## Calculated work function and mean nearest-neighbour distance for films with (001) faces

This table gives calculated values of the work function and mean nearest-neighbour distance for 7 films with (001) faces. All calculations were carried out with LDA in SIESTA 5.4.2.

```
crystal,crystal structure,film,work function (eV),mean nearest-neighbour distance (Å)
ScSb(001),rock salt,11.5 Å,4.4,2.8447
AgPd(001),–,"8 Å, Pd at the surface",5.4,2.7278
Ru(001),fcc,3.7 Å,4.8,2.4956
VNi2(001),Immm,7.5 Å,4.9,2.4303
Fe4Co(001),I4/mmm,7.0 Å,3.8,2.3805
TaC(001),rock salt,4.5 Å,3.5,2.1270
Ti2N(001),I4_1/amd,8.8 Å,3.4,2.0312
```

The largest mean nearest-neighbour distance here is that of ScSb(001), 2.8447 Å, and the smallest is found for Ti2N(001), 2.0312 Å. Crystals with a larger mean nearest-neighbour distance tend to have a larger work function as well, although the trend is not perfect. Compare ScSb(001) with VNi2(001): ScSb(001) has the larger mean nearest-neighbour distance (2.8447 Å against 2.4303 Å) but the smaller work function (4.4 eV against 4.9 eV).